**Formation energy, Fermi velocity and density across crystals that contain iron**

Here are formation energy, Fermi velocity and density for 7 crystals that contain iron. None of these are measured. They were calculated with PBEsol in Quantum ESPRESSO 7.5. The mean atomic mass does not depend on the method. It follows from the formula.

| crystal | structure | mean atomic mass (u) | formation energy (eV/atom) | mean Fermi velocity (×10⁵ m/s) | density (g/cm³) |
|---|---|---|---|---|---|
| MnFeNiPt | P3m1 | 91.1 | 0.036 | 2.76 | 13.055 |
| Fe2CoPd | Pmmm | 69.3 | 0.030 | 2.93 | 9.459 |
| FeCoNi2 | F-43m | 58.0 | 0.044 | 2.35 | 9.019 |
| MnFeCoNi | P3m1 | 57.1 | 0.015 | 2.56 | 9.319 |
| CrFe3 | P-6m2 | 54.9 | 0.070 | 2.73 | 8.959 |
| TiVMnFe | P4mm | 52.4 | -0.353 | 3.60 | 7.306 |
| MnAlFe2 | Heusler | 48.4 | -0.192 | 1.20 | 7.315 |

The highest density in the table belongs to MnFeNiPt. The lowest belongs to TiVMnFe. Sort the crystals by mean atomic mass. The density then mostly rises along the list. So a higher mean atomic mass tends to go with a higher density. The tendency does not hold for FeCoNi2 and MnFeCoNi. The mean atomic mass is 58.0 u for FeCoNi2 and 57.1 u for MnFeCoNi. The density is 9.019 g/cm³ for FeCoNi2 and 9.319 g/cm³ for MnFeCoNi, so lower for FeCoNi2. The volume per atom of FeCoNi2 is 10.7 Å³. For MnFeCoNi it is 10.2 Å³. This is why FeCoNi2 is the less dense crystal, even with the heavier atoms. Density depends only on mass and volume per atom. Consider the 3 crystals that contain nickel. On average their density is 10.464 g/cm³. The remaining crystals average 8.260 g/cm³.